### Calculated values for crystals of four elements: Debye temperature and elastic constant C44

For 11 crystals of four elements, the Debye temperature and elastic constant C44 were computed with SevenNet 0.13.0 using SevenNet-l3i5. The values are collected in the table below.

```
crystal             elastic Debye temperature (K)  C44 (GPa)
Y2Sc2GaN5 (R3m)                            586.73      91.38
Y2AlGaO6 (P-6m2)                           547.22     110.32
NaTi2BiO6 (P4/mmm)                         523.10      68.12
AlGaCu2O4 (P-3m1)                          513.61      32.47
Ba2NbRuO6 (P4/mmm)                         458.77      68.64
HfMoSiC (R3m)                              380.26      79.19
MnCoNi3Pt3 (P-4m2)                         349.67     118.22
SrZrNi4Si4 (P4mm)                          348.88      47.83
Co2NiIrSi8 (R3m)                           286.99      27.47
ZnCd2Se2S (I-4m2)                          204.43      23.29
AuPdSnSb (P3m1)                            148.49      15.72
```

Broadly speaking, Debye temperature and elastic constant C44 move together: the crystals whose Debye temperature is higher mostly show a higher elastic constant C44. A comparison of NaTi2BiO6 with MnCoNi3Pt3 runs the other way. With 523.10 K against 349.67 K, the Debye temperature of NaTi2BiO6 is higher, while its elastic constant C44, 68.12 GPa against 118.22 GPa, is lower. Consider MnCoNi3Pt3 and SrZrNi4Si4. Their Debye temperature is practically the same, 349.67 K against 348.88 K, but their elastic constant C44 is not, at 118.22 GPa against 47.83 GPa. The Debye temperature ranges from 148.49 K for AuPdSnSb to 586.73 K for Y2Sc2GaN5.